Change in volume per atom and maximum gap near the Fermi level of point defects in crystals that contain aluminium

We ran r2SCAN calculations in VASP 6.6.1 for 10 point defects in crystals that contain aluminium. The table gives the resulting change in volume per atom and maximum gap near the Fermi level for each of them.

```
crystal     crystal structure                      defect  change in volume (%)  max. gap near the Fermi level (eV)
Al4GaSb5                 Imm2  Ge-doped, cell of 30 atoms                  -1.5                                1.28
AlGaIn4Sb6                 Pm  Mg-doped, cell of 24 atoms                  -0.5                                0.26
InAlN2                     Cm                    16.7% Si                  -0.3                                1.37
AlAs                 wurtzite  Ge-doped, cell of 48 atoms                   0.2                                1.98
Ga3AlN4                    Cm                    16.7% Zn                   0.5                                2.40
AlInAs2                   R3m  Se-doped, cell of 32 atoms                   1.0                                0.75
AlN               zinc blende  Sc-doped, cell of 54 atoms                   1.4                                3.87
AlGa2Sb3                   Cm                    8.33% Te                   1.6                                0.53
Al2GaAs3                 P3m1  Sb-doped, cell of 24 atoms                   2.1                                1.31
AlAgO2               P6_3/mmc                     6.25% S                   4.2                                1.87
```

The maximum gap near the Fermi level does not follow the change in volume per atom in any clear way in this set.